The following table collects bulk modulus and maximum zone-centre phonon frequency without LO shift for 16 crystals of two elements. These are calculated values, obtained with MACE-MPA-0 using MACE.

| crystal | bulk modulus (GPa) | max. phonon at Γ, no LO shift (cm⁻¹) |
|---|---|---|
| Fe7W (Im-3m) | 206.8 | 260.96 |
| CuRu (P3m1) | 201.2 | 236.38 |
| HfO2 (P2_1/c) | 205.7 | 720.60 |
| GaNi3 (Cu3Au type) | 166.6 | 252.04 |
| Mo3B (Cmcm) | 285.0 | 450.87 |
| Co4Ir (I4/mmm) | 224.2 | 218.81 |
| Fe4Ni (C2/m) | 182.0 | 247.87 |
| Ni5Si3 (Cmmm) | 183.4 | 420.31 |
| Fe3Cu5 (P4mm) | 131.3 | 216.48 |
| CuRu (C2/m) | 194.4 | 195.64 |
| Li9Sn4 (P6_3/mmc) | 27.1 | 380.49 |
| Ru7Si4 (P-6m2) | 252.0 | 409.03 |
| TaMo2 (Cmcm) | 303.2 | 230.88 |
| AgMo (P2_1/m) | 136.4 | 166.29 |
| MoP2 (Pa-3) | 120.7 | 314.77 |
| SiO2 (P6_222) | 139.5 | 1161.99 |

Of all the crystals listed, TaMo2 has the highest bulk modulus, at 303.2 GPa. The lowest bulk modulus belongs to Li9Sn4, at 27.1 GPa. In this table the maximum zone-centre phonon frequency without LO shift and the bulk modulus show no clear relation to each other.